Mean nearest-neighbour distance and surface energy of films with (101) faces that contain oxygen: calculated values

For each of 15 films with (101) faces that contain oxygen, the mean nearest-neighbour distance and surface energy were calculated with HSE06 using the unnamed plane-wave code and are given in the table below.

\begin{tabular}{lrrrr}
\hline
crystal & crystal structure & film & mean nearest-neighbour distance (Å) & surface energy (J/m²) \\
\hline
CaMoO4(101) & I4\_1/a & 4.7 Å & 1.837 & 0.366 \\
BeO(101) & P4\_2/mnm & 9.3 Å & 1.559 & 1.713 \\
CaWO4(101) & I4\_1/a & 14.2 Å & 1.875 & 0.562 \\
HfGeO4(101) & I4\_1/a & 8.8 Å & 1.810 & 1.648 \\
BiVO4(101) & I4\_1/a & 4.7 Å & 1.759 & 0.118 \\
SiO2(101) & P4\_12\_12 & 8.2 Å & 1.620 & 1.157 \\
Sr3Al2O6(101) & I4/mmm & 3.7 Å & 1.987 & 0.919 \\
LaZnPO(101) & P4/nmm & 7.3 Å & 2.332 & 0.808 \\
GeO2(101) & P4\_12\_12 & 12.3 Å & 1.755 & 0.835 \\
Ba3Lu2O6(101) & I4/mmm & 12.6 Å & 2.248 & 0.647 \\
HfO2(101) & P4\_2/nmc & 11.7 Å & 2.067 & 1.206 \\
LaNbO4(101) & I4\_1/a & 14.6 Å & 1.942 & 0.923 \\
YVO4(101) & I4\_1/a & 4.6 Å & 1.777 & 0.608 \\
TiO2(101) & I4\_1/amd & 3.5 Å & 1.819 & 0.453 \\
ScVO4(101) & I4\_1/a & 8.8 Å & 1.760 & 0.761 \\
\hline
\end{tabular}

The mean nearest-neighbour distance does not follow the surface energy in any clear way here. The mean nearest-neighbour distance ranges from 1.559 Å for BeO(101) to 2.332 Å for LaZnPO(101).